Computed minimum optical phonon frequency, volume per atom and maximum zone-centre phonon frequency without LO shift of crystals that contain iridium

The table below covers 12 crystals that contain iridium. Its columns give the minimum optical phonon frequency, volume per atom and maximum zone-centre phonon frequency without LO shift. None of these values was measured. They come from MACE-MPA-0 calculations in MACE. Unlike the other columns, the mean atomic mass depends only on the formula.

```
crystal,min. optical phonon at Γ (cm⁻¹),volume per atom (Å³),mean atomic mass (u),"max. phonon at Γ, no LO shift (cm⁻¹)"
PtIr (P4/mmm),129.8,14.9,194,169.5
Al3Ir2 (P-3m1),127.8,15.9,93,339.6
Cu3Ir (Cmmm),76.9,12.7,96,232.2
Cu6RhIr (P-6m2),68.2,12.7,85,232.5
TaIr2W (P4/mmm),68.1,15.5,187,171.9
V3Ir (Pm-3n),67.9,13.4,86,213.5
Al2Ir (I4_1/amd),24.6,15.8,82,342.6
Al3Cu2Ir (Fmm2),-45.0,14.0,67,378.6
Ta2Pt3Ir3B2 (P4mm),-55.1,15.6,155,697.0
Ti4Au3Ir (P4/mmm),-77.2,16.7,122,228.4
FeIrBi2O6 (P4mm),-99.2,13.9,76,611.0
Ir2Pb2O5 (P4/mmm),-195.4,14.0,98,688.2
```

PtIr has the highest minimum optical phonon frequency in the table, at 129.8 cm⁻¹. Ir2Pb2O5 has the lowest minimum optical phonon frequency, at -195.4 cm⁻¹. Crystals with a higher minimum optical phonon frequency tend to have a lower maximum zone-centre phonon frequency without LO shift. Compare Al3Ir2 with V3Ir. The minimum optical phonon frequency is 127.8 cm⁻¹ for Al3Ir2 and 67.9 cm⁻¹ for V3Ir. By the tendency, you would expect the opposite of what we find: the maximum zone-centre phonon frequency without LO shift of Al3Ir2 is higher, 339.6 cm⁻¹ against 213.5 cm⁻¹. The same happens with Al2Ir and Ti4Au3Ir. Al2Ir has a higher minimum optical phonon frequency than Ti4Au3Ir (24.6 cm⁻¹ vs. -77.2 cm⁻¹). But the maximum zone-centre phonon frequency without LO shift of Al2Ir is higher: 342.6 cm⁻¹ vs. 228.4 cm⁻¹.

How should we read a negative phonon frequency? By convention it marks an imaginary frequency. So a negative entry in this table means the structure is unstable in its present form.